# Survey of crystals that contain zirconium with respect to minimum direct gaps

The table below lists the minimum direct gaps of 12 crystals that contain zirconium, calculated with HSE03 in VASP 6.6.1. All calculations were performed on structures that had been relaxed beforehand with r2SCAN. The mean atomic mass requires no calculation of the crystal, as it is fixed by the chemical formula.

```
crystal        structure  mean atomic mass (u)  minimum direct gap (eV)
ZrHf2GeO8           C222                 54.07                    5.438
ZrHf2SiO8           C222                 50.36                    5.320
BaCaZr2O6           Amm2                 45.59                    5.062
Ba2ZrTiO6           Pmm2                 50.97                    4.004
Sr2ZrTiO6           I4/m                 41.03                    3.957
KLaZrTiO6            I-4                 41.31                    3.859
ZrHf2Pb3O9        P4/mmm                 80.92                    3.304
BaZrGa2O6         P4/mmm                 46.40                    3.277
Zr2SN2             P-3m1                 48.50                    2.419
BaSc2ZrO6         P4/mmm                 41.45                    2.377
ZrCoBi      half-Heusler                119.71                    2.227
ZrSnS4              Imma                 56.36                    1.016
```

No crystal in the table exceeds the minimum direct gap of ZrHf2GeO8, which is 5.438 eV, and none falls below that of ZrSnS4, which is 1.016 eV. In this table, the minimum direct gap shows no clear dependence on the mean atomic mass. BaCaZr2O6 and BaZrGa2O6 differ little in mean atomic mass, with 45.59 u and 46.40 u respectively, but considerably in minimum direct gap, with 5.062 eV and 3.277 eV.

These results do not demonstrate that all of the crystals can be made, and some exist only as hypothetical structures.